The elastic constant C12, electronic permittivity and lattice parameter a below are computed values. We got them with PBE in Quantum ESPRESSO 7.5, for 7 crystals with the fluorite structure. Everything is calculated except the mean atomic mass. That one you read off the formula.

```
crystal  C12 (GPa)  mean atomic mass (u)  electronic relative permittivity  a (Å)
PbF2            50                    82                             3.273   6.00
CaF2            40                    26                             2.256   5.51
BaF2            37                    58                             2.332   6.27
BaCl2           18                    69                             2.880   7.39
SrCl2           17                    53                             2.879   7.04
BaBr2           15                    99                             3.231   7.78
BaI2            10                   130                             3.765   8.35
```

Which crystal has the highest elastic constant C12? That's PbF2, at 50 GPa. The lowest belongs to BaI2, at 10 GPa. The lattice parameter a and the elastic constant C12 mostly pull in opposite directions. The crystals with the larger lattice parameter a tend to have the lower elastic constant C12.

Here's an exception. The lattice parameter a of PbF2, 6.00 Å, is larger than the 5.51 Å of CaF2. Even so, the elastic constant C12 of PbF2 is higher: 50 GPa, where CaF2 has 40 GPa. Split the table. The 3 crystals that contain fluorine have a mean elastic constant C12 of 42 GPa. The others have 15 GPa.